Here we turn to 16 crystals of space group P-6m2. Their formation energies, as listed in the table, come from calculations with rev-vdW-DF2 performed in Quantum ESPRESSO. Unlike the other columns, the mean atomic mass requires no calculation, since it is fixed by the formula.

```
crystal	mean atomic mass (u)	formation energy (eV/atom)
TaAlW	130.59	0.2070
CdSiS2	51.15	-0.2647
In2PI	96.88	-0.1428
Mo2Te2SeS	93.02	-0.5032
W3MoTe2Se6	114.71	-0.4275
CdGeTeSe	97.90	-0.0794
AlGa2BN4	29.16	-0.1681
HgPbSe2	141.43	-0.1116
B6SbN5	21.39	0.6552
TiMoTe2S2	77.19	-0.6883
GeSnTeSe	99.48	-0.1494
ZrWTe4	130.91	-0.3578
In2AsBr	96.12	-0.2459
ReWTe2S2	114.89	-0.1670
WSnS4	71.80	-0.4832
B4PN3	14.53	-0.3019
```

No crystal in the table exceeds B6SbN5 in formation energy (0.6552 eV/atom), and none falls below TiMoTe2S2 (-0.6883 eV/atom). No clear relation between mean atomic mass and formation energy emerges from this table. Consider TaAlW and ZrWTe4. Their mean atomic mass is practically the same, 130.59 u against 130.91 u, but their formation energy is not, at 0.2070 eV/atom against -0.3578 eV/atom.